**Fermi velocities in crystals that contain tantalum from calculations**

For 7 crystals that contain tantalum, the Fermi velocities were calculated with LDA (VWN). The calculations were done in FLEUR MaX-R8.1. The table shows the results. The structures used here come from an earlier relaxation with PBEsol. Unlike the other values, the mean atomic mass is not a result of the calculations. It is taken from the formula.

| crystal | structure | mean Fermi velocity (×10⁵ m/s) | mean atomic mass (u) |
|---|---|---|---|
| TiTaC2 | P4/mmm | 6.879 | 63.2 |
| TaAl3 | I4/mmm | 3.456 | 65.5 |
| TaNbP2 | P3m1 | 2.233 | 84.0 |
| TaC | WC type | 3.774 | 96.5 |
| TaCo2Ir | P4/mmm | 3.166 | 122.8 |
| TaWMo2 | Heusler | 7.275 | 139.2 |
| TiTaW2 | P4mm | 4.454 | 149.1 |

Knowing the Fermi velocity of a crystal in this table does not help much to guess its mean atomic mass. The table spans values of the Fermi velocity from 2.233 ×10⁵ m/s to 7.275 ×10⁵ m/s. The top value is found for TaWMo2. The bottom value is found for TaNbP2.